### Crystals that contain calcium: band gaps

The band gaps shown below were not measured but calculated, with PBE0@PBE in GPAW, for 12 crystals that contain calcium. The geometry of each crystal was taken from a previous relaxation, which used PBEsol as its method. We should keep in mind that the mean atomic mass is fixed by the formula and is therefore not a calculated result.

```
crystal,structure,band gap (eV),mean atomic mass (u)
SrCaZr2O6,Amm2,6.2,40.61
CsCaF3,cubic perovskite,10.2,46.00
CaMoS4,I4_1/a,2.1,44.04
Sr2Ca2Al6O13,Fmm2,5.9,27.19
Ca3ZnO4,Pmm2,4.1,31.20
CaI2,Pnnm,5.4,97.96
CaZnTeSe,R3m,3.0,78.01
CaZrAl2O6,P4/mmm,4.4,28.13
CaZn2O3,C2,4.2,36.47
CaSe,rock salt,3.8,59.52
SrCaTaGaO6,I-4,6.9,47.44
CaZnO2,P4/mmm,3.1,34.36
```

Knowing the band gap of a crystal in this table does not tell us much about its mean atomic mass, since the two show no clear relation here. If we sort the table by band gap, CsCaF3 comes out on top with 10.2 eV, and CaMoS4 sits at the bottom with 2.1 eV. Among the crystals listed, 4 contain zinc. Their band gap averages 3.6 eV, compared with 5.6 eV for the others.